The table lists the lattice thermal conductivity at 300 K and elastic constant C11 of 7 crystals that contain selenium, all calculated with PET-OMAD-S in UPET.

```
crystal        structure  lattice thermal conductivity at 300 K (W/(m K))  C11 (GPa)
CdAg2GeSe4         I-42m                                             0.69      64.54
AlAgHg2Se4         I-42m                                             0.56      68.10
BeCd2Se3            P3m1                                             3.17      76.13
GaCd2AgSe4         I-42m                                             2.69      68.53
Li2Se       antifluorite                                             9.00      63.38
NaInSe2             R-3m                                             1.74      81.35
Bi2SeO2           I4/mmm                                             2.44     181.40
```

The elastic constant C11 spans from 63.38 GPa for Li2Se to 181.40 GPa for Bi2SeO2. Sorting the crystals by lattice thermal conductivity at 300 K gives no recognizable pattern in the elastic constant C11. These results say nothing about whether every crystal here can be made. Some of them exist only on paper.